The table lists the density of states near the Fermi level and distance to the site's neighbours of 8 point defects in crystals that contain titanium, all calculated with PBEsol in VASP 6.6.1.

| crystal | crystal structure | defect | DOS within 0.4 eV of the Fermi level (states/eV per atom) | mean distance to neighbours (Å) |
|---|---|---|---|---|
| ZrHfTiN3 | P3m1 | Mo-doped, +3% biaxial strain in the (0001) plane, cell of 24 atoms | 0.4 | 2.25 |
| HfTi3Si8 | Amm2 | As-doped, cell of 36 atoms | 0.3 | 2.54 |
| TiAl4Ag2Mo | P4/mmm | W-doped, cell of 32 atoms | 0.7 | 2.67 |
| Ti2SiGe | Pmma | 12.5% Sb | 0.7 | 2.71 |
| TiAl6Mo | P4/mmm | Ge-doped, cell of 32 atoms | 0.4 | 2.77 |
| Ti3TaSi4 | Pmmm | 12.5% As | 0.6 | 2.79 |
| TiTaCoRu | P4mm | 12.5% Ni | 0.9 | 2.83 |
| Ti3Au | Pm-3n | In-doped, cell of 32 atoms | 1.1 | 2.87 |

The density of states near the Fermi level ranges from 0.3 states/eV per atom for As-doped HfTi3Si8 to 1.1 states/eV per atom for In-doped Ti3Au. A larger distance to the site's neighbours usually goes with a higher density of states near the Fermi level, although the trend is not strict. Compare Ge-doped TiAl6Mo with W-doped TiAl4Ag2Mo: the distance to the site's neighbours of Ge-doped TiAl6Mo, 2.77 Å, exceeds that of W-doped TiAl4Ag2Mo, 2.67 Å, yet the density of states near the Fermi level of Ge-doped TiAl6Mo, 0.4 states/eV per atom, is lower than the 0.7 states/eV per atom of W-doped TiAl4Ag2Mo.